r2SCAN+D3(BJ) calculations with GPAW were performed for 6 crystals that contain mercury, and the resulting density, mean nearest-neighbour distance, band gap and maximum zone-centre phonon frequency without LO shift are given in the table.

| crystal | structure | density (g/cm³) | mean nearest-neighbour distance (Å) | band gap (eV) | max. phonon at Γ, no LO shift (cm⁻¹) |
|---|---|---|---|---|---|
| ZnHgS2 | P6_3mc | 6.16 | 2.37 | 0.9 | 344.96 |
| HgCl | I4/mmm | 7.22 | 2.47 | 2.6 | 258.67 |
| HgSe | P3_221 | 8.89 | 2.54 | 1.1 | 220.62 |
| Hg2ICl | I4mm | 7.37 | 2.58 | 2.0 | 240.57 |
| Hg4TeS3 | P3m1 | 7.59 | 2.59 | 0.0 | 277.05 |
| HgTe | zinc blende | 7.80 | 2.83 | 0.0 | 106.13 |

The upper end of the maximum zone-centre phonon frequency without LO shift range is occupied by ZnHgS2 (344.96 cm⁻¹) and the lower end by HgTe (106.13 cm⁻¹). In most cases, the maximum zone-centre phonon frequency without LO shift is lower where the density is higher. An exception is provided by HgSe and HgTe: HgSe has the higher density (8.89 g/cm³ against 7.80 g/cm³), yet its maximum zone-centre phonon frequency without LO shift is higher (220.62 cm⁻¹ against 106.13 cm⁻¹).